This table holds calculated maximum atomic spin moments for 13 crystals of four elements. The method was LDA (VWN), run in FLEUR. Before these calculations, the structures had been relaxed with r2SCAN. Unlike the other columns, the mean atomic mass is fixed by the formula. It was not calculated.

```
crystal             max. spin moment of an atom (μB)  mean atomic mass (u)
TaFePb2O6 (P4/mmm)                              3.16                  74.7
Ba2NbFeO6 (P4/mmm)                              3.25                  51.9
Nb2CrCN2 (P-3m1)                                2.41                  46.3
SrCaRu2O6 (P4/mmm)                              0.81                  42.6
CoCuPd2O4 (P2/m)                                0.41                  49.9
NbFePb2O6 (P4/mmm)                              3.13                  65.9
AlRuBi2O6 (R-3)                                 0.65                  64.2
Sr2TaFeO6 (P4/mmm)                              3.10                  50.8
Zr4CrC2N3 (I4/mmm)                              2.48                  48.3
TaRuPb2O6 (P4/mmm)                              0.26                  79.2
HfNb2CrC4 (R3m)                                 1.56                  58.0
Nb2VCN2 (I4mm)                                  0.00                  46.1
CoPt2RuSi4 (Pm)                                 0.00                  82.8
```

With 3.16 μB and 3.10 μB, the maximum atomic spin moment of TaFePb2O6 and Sr2TaFeO6 is nearly the same. The mean atomic mass of TaFePb2O6 is 74.7 u, that of Sr2TaFeO6 is 50.8 u. Knowing the maximum atomic spin moment of a crystal in this table says little about its mean atomic mass.